Calculated density and bulk modulus of crystals of space group I4/mmm

The table below gives density and bulk modulus for 10 crystals of space group I4/mmm, calculated with PBE using VASP 6.6.1.

| crystal | density (g/cm³) | bulk modulus (GPa) |
|---|---|---|
| W2Ge | 15.59 | 228.72 |
| TiW2 | 14.26 | 213.46 |
| LuPd2 | 11.52 | 110.21 |
| Bi2TeO2 | 9.20 | 71.04 |
| Al2Pt | 8.99 | 145.56 |
| In | 6.93 | 35.34 |
| AlIn3 | 6.17 | 40.05 |
| Al3Mo2 | 5.85 | 144.62 |
| Cs2CdCl4 | 3.48 | 16.60 |
| Na2NiO2 | 2.31 | 31.31 |

Of the crystals listed, W2Ge has the highest density (15.59 g/cm³) and Na2NiO2 the lowest (2.31 g/cm³). Across the table, a higher density tends to go with a higher bulk modulus. Compare LuPd2 with Al2Pt. Although LuPd2 has the higher density (11.52 g/cm³, against 8.99 g/cm³), its bulk modulus of 110.21 GPa is lower than the 145.56 GPa of Al2Pt. Compare Bi2TeO2 with Al3Mo2 as well: Bi2TeO2 has the higher density of the two, 9.20 g/cm³ against 5.85 g/cm³, and still its bulk modulus, 71.04 GPa, is lower than the 144.62 GPa found for Al3Mo2.